Results for crystals that contain copper: minimum optical phonon frequency, Poisson's ratio and transverse speed of sound

Listed here are minimum optical phonon frequency, Poisson's ratio and transverse speed of sound for 14 crystals that contain copper. The values were obtained from calculations with PET-OMat-S in UPET.

| crystal | min. optical phonon at Γ (cm⁻¹) | Poisson's ratio | transverse speed of sound (km/s) |
|---|---|---|---|
| InCuAu2 (Pmmm) | 33 | 0.412 | 1.198 |
| CoCu2 (fluorite) | 169 | 0.450 | 1.223 |
| Cu2AuBi3 (P-3m1) | 29 | 0.382 | 1.235 |
| CuAgAu2Sn2 (Cmcm) | 23 | 0.392 | 1.334 |
| InNiCuSn (Pmm2) | 35 | 0.375 | 1.611 |
| InCu6Bi (Pmm2) | 67 | 0.335 | 1.863 |
| Cu7Au (Fm-3m) | 80 | 0.362 | 2.026 |
| Cu2Ag (cubic Laves) | 64 | 0.345 | 2.055 |
| In6CoCu2Pd3 (P2/m) | 39 | 0.319 | 2.095 |
| GaNiCu (P3m1) | 100 | 0.367 | 2.115 |
| NiCu7 (Fm-3m) | 118 | 0.337 | 2.485 |
| Al2Co2Cu3 (R3m) | 60 | 0.334 | 2.682 |
| Al2CoCu (Pmc2_1) | 83 | 0.333 | 2.927 |
| Al5Ni3Cu2 (P4/mmm) | 88 | 0.313 | 3.206 |

Crystals with a higher transverse speed of sound mostly have a lower Poisson's ratio. An exception is seen for GaNiCu and InCu6Bi: GaNiCu has the higher transverse speed of sound of the two (2.115 km/s against 1.863 km/s), yet its Poisson's ratio is higher (0.367 against 0.335).